The table lists the distance to the site's neighbours, substitution energy, change in volume per atom and gap between filled and empty levels of 8 point defects in crystals that contain oxygen. All values were calculated with r2SCAN in the unnamed plane-wave code.

```
crystal     crystal structure                      defect  mean distance to neighbours (Å)  substitution energy (eV)  change in volume (%)  gap between filled and empty levels (eV)
CaSO4                    Cmcm  Ag-doped, cell of 48 atoms                           2.4996                       8.8                -0.305                                      0.53
ZrHfSiGeO8                I-4  Nb-doped, cell of 48 atoms                           2.1854                       3.5                -0.543                                      1.38
CaNi4O8                  R-3m   F-doped, cell of 26 atoms                           2.0783                      -1.5                -0.339                                      0.00
La2O3                   P-3m1  Br-doped, cell of 45 atoms                           2.8475                       6.2                 4.017                                      0.00
LaN3O6                    R3m  Hf-doped, cell of 50 atoms                           2.2964                       3.1                -5.675                                      0.00
Cs4AgAu3O4               Fmm2  Pb-doped, cell of 36 atoms                           2.2136                       0.7                 2.450                                      0.59
MgGeO3                    R-3  In-doped, cell of 40 atoms                           2.2051                       5.5                 3.450                                      0.00
Y2O3                     C2/m  Sn-doped, cell of 30 atoms                           2.4548                       6.9                 0.499                                      0.58
```

A trend links the two properties. When the substitution energy is higher, the distance to the site's neighbours is usually larger as well. Compare Nb-doped ZrHfSiGeO8 with Pb-doped Cs4AgAu3O4. The substitution energy of Nb-doped ZrHfSiGeO8 is higher, at 3.5 eV against 0.7 eV. But its distance to the site's neighbours is smaller, at 2.1854 Å against 2.2136 Å. The largest distance to the site's neighbours in the table belongs to Br-doped La2O3 (2.8475 Å). The smallest distance to the site's neighbours belongs to F-doped CaNi4O8 (2.0783 Å). The energies are for neutral defects. Atoms are taken from or given to the pure elements.